Calculated formation energies for crystals that contain zirconium

Below you will find 19 crystals that contain zirconium. Their formation energies were calculated with PBE+D3(BJ), and GPAW was the program used. The column with the mean atomic mass is worked out from the formula and is not an output of the calculations.

```
crystal      structure  formation energy (eV/atom)  mean atomic mass (u)
ZrTi2SnTe8        C2/m                       -0.55                   111
ZrPt3Se8          C2/m                       -0.55                   109
ZrHfTa2Se8        P2/m                       -1.04                   105
Zr2Pt3Se10       P-3m1                       -0.76                   104
ZrPbSe4          P-3m1                       -0.69                   102
ZrMoTe2Se2          Pm                       -0.63                   100
ZrWTe2S2            Pm                       -0.79                    99
ZrSnTeSe3       P2_1/m                       -0.76                    96
Zr2HfSe6           R-3                       -1.35                    93
ZrHfTiSe6         P312                       -1.25                    88
Zr3HfSe6S2          Pm                       -1.43                    83
ZrSnTeSeS2        P3m1                       -0.88                    80
Zr5Se9S           P3m1                       -1.38                    80
Zr2TiMoSe8        P2/m                       -1.02                    80
ZrHfTaNbS8        P2/m                       -1.40                    67
Zr4Hf3TaS16       P3m1                       -1.61                    66
ZrHf2TiCl12      P-31m                       -1.84                    58
ZrNb2SnS8         P3m1                       -1.09                    54
ZrTiSeS3          P3m1                       -1.47                    52
```

One trend stands out: when the mean atomic mass is higher, the formation energy is in most cases higher too. Not every pair follows it. Compare Zr3HfSe6S2 and ZrNb2SnS8: the mean atomic mass of Zr3HfSe6S2 is 83 u, that of ZrNb2SnS8 is 54 u, but for the formation energy we find -1.43 eV/atom for Zr3HfSe6S2 and -1.09 eV/atom for ZrNb2SnS8, so the formation energy of Zr3HfSe6S2 is lower.